For 10 crystals of space group Immm that contain fluorine, the lattice parameter c, lattice parameter b and volume per atom given in the table were obtained from MACE-MPA-0 calculations performed with MACE.

```
crystal  c (Å)  b (Å)  volume per atom (Å³)
MgZn3F8   6.77  6.769                12.059
MgMn3F8   7.00  6.981                13.406
MgCd3F8   7.20  7.199                14.964
AlNiF5    7.46  6.238                11.710
AlCoF5    7.51  6.260                11.990
AlFeF5    7.57  6.301                12.323
CrAlF5    7.60  6.306                12.429
MnAlF5    7.72  6.416                12.847
CrGaF5    7.81  6.404                13.589
CrInF5    8.22  6.689                16.019
```

- Across the table, the volume per atom generally follows the lattice parameter b: where the lattice parameter b is larger, the volume per atom is usually larger too.
- Not all pairs follow the trend. For MgZn3F8, the lattice parameter b is larger than for CrGaF5 (6.769 Å against 6.404 Å), while the volume per atom of MgZn3F8 (12.059 Å³) is smaller than that of CrGaF5 (13.589 Å³).
- An additional exception appears for MgMn3F8 and CrInF5, where the larger lattice parameter b belongs to MgMn3F8 (6.981 Å, as opposed to 6.689 Å) even though the volume per atom of MgMn3F8 is smaller (13.406 Å³ compared with 16.019 Å³).